**Crystals of space group Pmm2: minimum direct gap and effective electron mass**

I ran r2SCAN calculations in VASP on 8 crystals of space group Pmm2, and the table below collects their minimum direct gap and effective electron mass. All calculations start from structures relaxed with rev-vdW-DF2. Unlike the other columns, the mean atomic mass follows from the formula alone.

```
crystal    minimum direct gap (eV)  mean atomic mass (u)  electron mass (mₑ)
Sr2TaBiO6                     2.54                 66.12               2.405
AlGaB2N4                      3.31                 21.79               0.543
Ba2TaBiO6                     2.63                 76.06               1.176
Al2GaBN4                      2.63                 23.82               0.345
Al3Ga5N8                      2.30                 33.85               0.228
TaSn2BiO6                     2.05                 72.33               0.634
TaPb2BiO6                     1.89                 90.03               0.559
Pb4TeSeS2                     0.61                137.44               0.288
```

Where the mean atomic mass is higher, the minimum direct gap is usually smaller. Compare Ba2TaBiO6 with Al3Ga5N8: Ba2TaBiO6 has the higher mean atomic mass (76.06 u versus 33.85 u), but a minimum direct gap (2.63 eV) that is larger than that of Al3Ga5N8 (2.30 eV). Mean minimum direct gap: 2.75 eV for the 3 crystals that contain gallium, 1.94 eV for all others. The largest minimum direct gap in the table belongs to AlGaB2N4, at 3.31 eV, and the smallest to Pb4TeSeS2, at 0.61 eV.